Values of density, elastic constant C33 and transverse speed of sound for crystals of three elements

The table lists the density, elastic constant C33 and transverse speed of sound of 7 crystals of three elements, calculated with PBE in SIESTA 5.4.2.

```
crystal	density (g/cm³)	C33 (GPa)	transverse speed of sound (km/s)
TaMoC2 (P-3m1)	11.20	639.6	4.126
AlIn3N4 (P3m1)	5.92	241.9	3.105
Ti4TeSe3 (P-6m2)	6.20	208.8	3.298
CaCuO2 (P4/mmm)	4.62	181.5	3.770
ZrCdO3 (R32)	6.08	179.0	2.546
CuSnP2 (I-42d)	4.60	94.0	2.090
Cd6SeS5 (P3m1)	4.71	85.6	1.891
```

Of the crystals listed, TaMoC2 has the highest density (11.20 g/cm³) and CuSnP2 the lowest (4.60 g/cm³). Crystals with a higher elastic constant C33 tend to have a higher density. The trend does not hold for AlIn3N4 relative to Ti4TeSe3: elastic constant C33 241.9 GPa against 208.8 GPa, density 5.92 g/cm³ against 6.20 g/cm³. The crystal with the higher elastic constant C33 thus has the lower density.